**Crystals of space group C2, effective electron mass, volume per atom and minimum direct gap from calculation**

For 18 crystals of space group C2, effective electron mass, volume per atom and minimum direct gap were computed at the r2SCAN level using VASP 6.6.1 and are summarized in the table.

| crystal | electron mass (mₑ) | volume per atom (Å³) | minimum direct gap (eV) |
|---|---|---|---|
| AlIn3Sb2As2 | 0.04 | 30.1 | 0.490 |
| AlGaCu2Te2Se2 | 0.12 | 24.5 | 0.858 |
| Sc2In2P3F3 | 0.28 | 20.4 | 0.865 |
| Al8Ga2Sb5AsP4 | 0.24 | 24.9 | 1.095 |
| TiGeSn2Se4S4 | 0.89 | 28.6 | 1.345 |
| MgBe3Ge4P8 | 0.56 | 18.6 | 1.440 |
| Ge2Se3S | 0.82 | 27.1 | 2.269 |
| SiGeSn2O8 | 0.47 | 15.8 | 3.300 |
| Ge2SnO6 | 0.40 | 14.7 | 3.359 |
| Cs2AlGaS4 | 0.39 | 31.4 | 3.805 |
| Pb3As2O8 | 1.22 | 15.4 | 3.923 |
| Lu3Y3Ta2O14 | 1.21 | 13.1 | 4.106 |
| Si3SnO8 | 0.72 | 15.1 | 4.248 |
| La2TaNbO8 | 2.83 | 13.8 | 4.454 |
| HfSi2GeO8 | 0.58 | 16.5 | 5.253 |
| LuScSi2O7 | 2.13 | 12.0 | 5.355 |
| LaScSi2O7 | 2.08 | 12.8 | 5.437 |
| B3AsO6 | 1.25 | 10.7 | 5.479 |

Among the listed crystals, minimum direct gap is largest for B3AsO6 (5.479 eV) and smallest for AlIn3Sb2As2 (0.490 eV). In most cases the minimum direct gap is larger where the effective electron mass is larger.

TiGeSn2Se4S4 deviates from this trend: its effective electron mass (0.89 mₑ) exceeds that of Cs2AlGaS4 (0.39 mₑ), yet its minimum direct gap (1.345 eV) is smaller than that of Cs2AlGaS4 (3.805 eV). Mean minimum direct gap: 4.491 eV for the 10 crystals that contain oxygen, 1.521 eV for the rest.